# Refractive index, density and birefringence across crystals of space group I-42d that contain nitrogen

Each row is one of 6 crystals of space group I-42d that contain nitrogen. The columns give refractive index, density and birefringence. Every value was calculated with PBE, using VASP 6.6.1.

\begin{tabular}{lrrr}
\hline
crystal & long-wavelength refractive index & density (g/cm³) & birefringence, extraordinary less ordinary index \\
\hline
MgHfN2 & 2.39 & 6.725 & 0.100 \\
Si2GeN4 & 2.25 & 4.240 & 0.000 \\
BeSiN2 & 2.14 & 3.190 & 0.012 \\
MgSiN2 & 2.11 & 3.093 & 0.073 \\
Ge2SiN4 & 2.32 & 4.889 & -0.011 \\
ZrSi2N4 & 2.61 & 4.505 & -0.144 \\
\hline
\end{tabular}

The density spans from 3.093 g/cm³ for MgSiN2 to 6.725 g/cm³ for MgHfN2. The refractive index and the density tend to rise together. Crystals with a higher refractive index mostly have a higher density. ZrSi2N4 and MgHfN2 form an exception. ZrSi2N4 has a higher refractive index (2.61 against 2.39). Its density is lower all the same (4.505 g/cm³ against 6.725 g/cm³).